Calculated values, PBE in VASP 6.6.1: formation energy and volume per atom for 7 crystals that contain vanadium, one row per crystal. I should keep in mind that some of these crystals are only hypothetical. The calculations say nothing about whether they can be made.

```json
[
  {"crystal": "VZnAl4", "structure": "P6_322", "formation energy (eV/atom)": -0.052, "volume per atom (Å³)": 15.5},
  {"crystal": "NdV16Ga12", "structure": "R3m", "formation energy (eV/atom)": -0.045, "volume per atom (Å³)": 14.9},
  {"crystal": "LuV6Si6", "structure": "P6/mmm", "formation energy (eV/atom)": -0.510, "volume per atom (Å³)": 14.5},
  {"crystal": "VWSi4", "structure": "Cmmm", "formation energy (eV/atom)": -0.388, "volume per atom (Å³)": 13.3},
  {"crystal": "Ta2NbVC4", "structure": "P4/mmm", "formation energy (eV/atom)": -0.564, "volume per atom (Å³)": 10.8},
  {"crystal": "Ta4VWC6", "structure": "P3m1", "formation energy (eV/atom)": -0.463, "volume per atom (Å³)": 10.8},
  {"crystal": "Li2VZnO4", "structure": "P-6m2", "formation energy (eV/atom)": -1.987, "volume per atom (Å³)": 10.4}
]
```

- Of all rows, NdV16Ga12 shows the highest formation energy, at -0.045 eV/atom. The lowest formation energy belongs to Li2VZnO4, at -1.987 eV/atom.
- I see a tendency for the formation energy to be higher where the volume per atom is larger.
- One exception is VZnAl4: its volume per atom is larger than that of NdV16Ga12 (15.5 Å³ against 14.9 Å³), yet its formation energy is lower (-0.052 eV/atom against -0.045 eV/atom).